This brief records the Poisson's ratio, volume per atom and shear modulus calculated for 11 crystals of three elements. All values came from LDA calculations run in GPAW 26.7.0.

```
crystal	structure	Poisson's ratio	volume per atom (Å³)	shear modulus (GPa)
CsPbI3	cubic perovskite	0.3207	46.1	8.35
Ga3InSb4	P-43m	0.2724	29.0	28.92
InTlSe2	I4/mcm	0.2949	25.8	17.22
K2TeCl6	Fm-3m	0.3135	25.7	10.14
BaPdAs	P-6m2	0.3297	24.7	28.36
MgZn2Se3	I-4m2	0.3335	22.7	24.08
BaPd2P2	I4/mmm	0.2979	18.0	53.24
ScInCu2	Heusler	0.3054	15.1	55.32
Hg3PbF8	Pm-3m	0.4042	14.1	23.03
TiGaNi2	Heusler	0.3670	11.9	59.94
Li6H5F	C2/m	0.1208	7.7	47.09
```

Of all entries, CsPbI3 gave the largest volume per atom (46.1 Å³) and Li6H5F the smallest (7.7 Å³). Where the volume per atom was larger, the shear modulus was usually lower. An exception appeared between Ga3InSb4 and Hg3PbF8. The volume per atom was 29.0 Å³ for Ga3InSb4 and 14.1 Å³ for Hg3PbF8, but the shear modulus was 28.92 GPa and 23.03 GPa, so the shear modulus of Ga3InSb4 was higher.